Density of states near the Fermi level and Fermi velocity of crystals with the rock-salt structure

I calculated the density of states near the Fermi level and Fermi velocity of 10 crystals with the rock-salt structure with WC, using FLEUR, and collect the results in the table below. The crystal structures were relaxed beforehand with r2SCAN. The mean atomic mass is given for reference and comes from the chemical formula, not from any calculation.

\begin{tabular}{lrrr}
\hline
crystal & mean atomic mass (u) & DOS within 0.2 eV of the Fermi level (states/eV per atom) & mean Fermi velocity (×10⁵ m/s) \\
\hline
SnAs & 97 & 0.3 & 14.066 \\
GaSb & 96 & 0.6 & 11.576 \\
BP & 21 & 0.4 & 10.996 \\
GaSe & 74 & 0.4 & 9.953 \\
InTe & 121 & 0.5 & 9.608 \\
YSe & 84 & 0.5 & 8.161 \\
TaP & 106 & 0.7 & 7.107 \\
ScC & 28 & 0.7 & 5.655 \\
HgS & 116 & 0.5 & 5.639 \\
CdO & 64 & 0.2 & 2.266 \\
\hline
\end{tabular}

Knowing the density of states near the Fermi level of a crystal here gives no clear indication of its Fermi velocity. The calculated Fermi velocity is lowest for CdO, with 2.266 ×10⁵ m/s, and highest for SnAs, with 14.066 ×10⁵ m/s.